The volume per atom and longitudinal speed of sound of crystals that contain silicon

Calculations with SevenNet-l3i5 in SevenNet 0.13.0 give the volume per atom and longitudinal speed of sound of the 11 crystals that contain silicon listed below.

```
crystal              volume per atom (Å³)  longitudinal speed of sound (km/s)
Hf3Si2Ge2SnO16 (C2)                  10.3                                 6.4
TiCoSi4 (Amm2)                       13.3                                 6.3
In2CdSiO6 (R-3)                      11.8                                 5.9
NbWSi2Ge2 (C2/m)                     15.0                                 5.9
Mg2SiSnO6 (Cc)                       11.6                                 5.6
LiAlSi (P4/nmm)                      18.0                                 5.4
Co2IrSi6 (P-3m1)                     13.6                                 5.4
MgZn2Si2GeP6 (Cm)                    20.8                                 5.3
Si2Ge3Sn (P3m1)                      24.2                                 4.8
Pd4SiGe (Pmc2_1)                     15.0                                 4.4
Cd2Si2SbAs3 (C2)                     26.3                                 3.9
```

Crystals with a larger volume per atom mostly have a lower longitudinal speed of sound. Compare TiCoSi4 with Mg2SiSnO6: a larger volume per atom for TiCoSi4 (13.3 Å³ against 11.6 Å³) comes with a higher longitudinal speed of sound (6.3 km/s against 5.6 km/s). A mean longitudinal speed of sound of 6.0 km/s holds for the 3 crystals that contain oxygen, against 5.2 km/s for the rest. Hf3Si2Ge2SnO16 has the highest longitudinal speed of sound in the table, 6.4 km/s, and Cd2Si2SbAs3 has the lowest, at 3.9 km/s. Calculations of this kind do not show whether all of these crystals can be made. Some of them exist only on paper.